I ran SevenNet-0 calculations in SevenNet for 18 point defects in crystals that contain sulfur and collected their outward shift of the neighbours and maximum shift of a host atom in the table below.

| crystal | crystal structure | defect | mean outward shift of neighbours (Å) | max. shift of a host atom (Å) |
|---|---|---|---|---|
| ZrHfTaS6 | – | S vacancy (next to 1 Hf and 2 Zr), sheet, cell of 26 atoms | 0.290 | 0.377 |
| AlTlSeS | R3m | Tl-on-Al antisite, cell of 28 atoms | 0.251 | 0.296 |
| RbLaS2 | R-3m | S vacancy, cell of 27 atoms | 0.246 | 0.246 |
| Ni3S4 | Fd-3m | Ni-on-S antisite, cell of 28 atoms | 0.175 | 0.187 |
| MoS2 | – | Mo-on-S antisite, sheet, cell of 36 atoms | 0.150 | 0.194 |
| In4TeSeS2 | – | Te-on-S antisite (site 1 of 2), sheet, cell of 32 atoms | 0.148 | 0.166 |
| WS2 | – | S-on-W antisite, sheet, cell of 36 atoms | 0.142 | 0.207 |
| FeS2 | Pnnm | Fe-on-S antisite, +2% biaxial strain in the (001) plane, cell of 24 atoms | 0.133 | 0.175 |
| Sn3Se3S | – | Sn-on-Se antisite (2-fold site), sheet, cell of 28 atoms | 0.095 | 0.111 |
| MnCr2S4 | spinel | Mn-on-Cr antisite, cell of 28 atoms | 0.030 | 0.034 |
| SnPb5Te4S2 | Pm | Pb-on-Te antisite (site 3 of 4), cell of 24 atoms | 0.001 | 0.188 |
| TaTeS | F-43m | S vacancy, cell of 23 atoms | -0.009 | 0.114 |
| PtSeS | – | S-on-Se antisite, sheet, cell of 36 atoms | -0.011 | 0.043 |
| Hg2TeS | P-4m2 | Te-on-Hg antisite, −0.5% biaxial strain in the (001) plane, cell of 32 atoms | -0.013 | 0.456 |
| ZnS | R3m | Zn vacancy (site 1 of 3), cell of 23 atoms | -0.062 | 0.089 |
| AgGaS2 | I-42d | Ga vacancy, cell of 31 atoms | -0.124 | 0.328 |
| CuBS2 | I-42d | B-on-Cu antisite, cell of 32 atoms | -0.251 | 0.251 |
| CdHgS2 | R3m | S vacancy (next to 1 Cd and 3 Hg), cell of 27 atoms | -0.349 | 0.722 |

Set side by side, the outward shifts of the neighbours and maximum shifts of a host atom of these crystals show no clear pattern. Of all entries, the S vacancy in ZrHfTaS6 comes out with the largest outward shift of the neighbours (0.290 Å). The smallest outward shift of the neighbours is that of the S vacancy in CdHgS2, at -0.349 Å.